# On the elastic constant C44, volume per atom and bulk modulus of crystals of space group P3m1

The following table gathers calculated elastic constant C44, volume per atom and bulk modulus for 11 crystals of space group P3m1. The calculations were performed in UPET at the PET-OMat-S+D3(BJ) level. Unlike the other columns, the mean atomic mass is fixed by the formula alone and was not calculated.

| crystal | C44 (GPa) | volume per atom (Å³) | mean atomic mass (u) | bulk modulus (GPa) |
|---|---|---|---|---|
| MgSnN2 | 49.90 | 14.08 | 42.76 | 120 |
| ZrPCl | 10.16 | 22.73 | 52.55 | 34 |
| Zn2BeSeS2 | 33.01 | 18.62 | 47.14 | 75 |
| Al3Ga5Se8 | 8.31 | 24.48 | 66.33 | 30 |
| Cd2HgSe3 | 11.60 | 28.97 | 110.39 | 49 |
| VSnS4 | 7.21 | 19.95 | 49.65 | 36 |
| Cd2HgS3 | 13.85 | 25.44 | 86.93 | 58 |
| Al2In2Se3S | 10.04 | 25.75 | 69.07 | 33 |
| InAlN2 | 67.80 | 12.96 | 42.45 | 156 |
| Cd2HgTe3 | 8.86 | 34.88 | 134.70 | 39 |
| Al3Ga5Te2Se3S3 | 9.81 | 24.50 | 63.62 | 31 |

Of the crystals in the table, InAlN2 has the highest bulk modulus, at 156 GPa, and Al3Ga5Se8 the lowest, at 30 GPa. The bulk modulus and the elastic constant C44 broadly rise together: where the one is higher, the other is usually higher as well. The tendency does not hold for VSnS4 and Al3Ga5Te2Se3S3. Although the bulk modulus of VSnS4 is higher (36 GPa as against 31 GPa), its elastic constant C44 of 7.21 GPa is lower than the 9.81 GPa of Al3Ga5Te2Se3S3. A steady fall in bulk modulus is seen in the series Cd2HgS3 58 GPa, Cd2HgSe3 49 GPa, Cd2HgTe3 39 GPa, where only one element changes, moving down its group.